Computed mean nearest-neighbour distance, density of states near the Fermi level and formation energy across crystals that contain mercury

The table lists mean nearest-neighbour distance, density of states near the Fermi level and formation energy for 9 crystals that contain mercury, calculated with r2SCAN in VASP.

| crystal | mean nearest-neighbour distance (Å) | DOS within 0.2 eV of the Fermi level (states/eV per atom) | formation energy (eV/atom) |
|---|---|---|---|
| MgZnHg2O4 (Pmmm) | 2.3083 | 0.1 | -1.0319 |
| ThHg2 (P6_3/mmc) | 2.9978 | 0.3 | -0.3599 |
| Hg5Te4S (R3m) | 2.7630 | 0.0 | -0.1695 |
| CuHgSeS (P3m1) | 2.3952 | 0.5 | -0.1629 |
| Hg4PbSe2S3 (I4mm) | 2.6820 | 0.3 | -0.1565 |
| HgTe (rock salt) | 3.0469 | 0.6 | -0.0496 |
| HgRhPb4 (I422) | 3.0232 | 0.6 | 0.0260 |
| NbHg (Pmma) | 2.8987 | 0.8 | 0.2298 |
| GaHgRe2 (P4/mmm) | 2.6641 | 0.9 | 0.7086 |

Of all entries, MgZnHg2O4 shows the lowest formation energy, -1.0319 eV/atom, and GaHgRe2 the highest formation energy, 0.7086 eV/atom. Sorting by density of states near the Fermi level roughly sorts by formation energy too: the higher the density of states near the Fermi level, the higher the formation energy, on the whole. Exceptions exist, among them MgZnHg2O4 and Hg5Te4S. The density of states near the Fermi level of MgZnHg2O4 is higher (0.1 states/eV per atom versus 0.0 states/eV per atom), while its formation energy is lower (-1.0319 eV/atom versus -0.1695 eV/atom).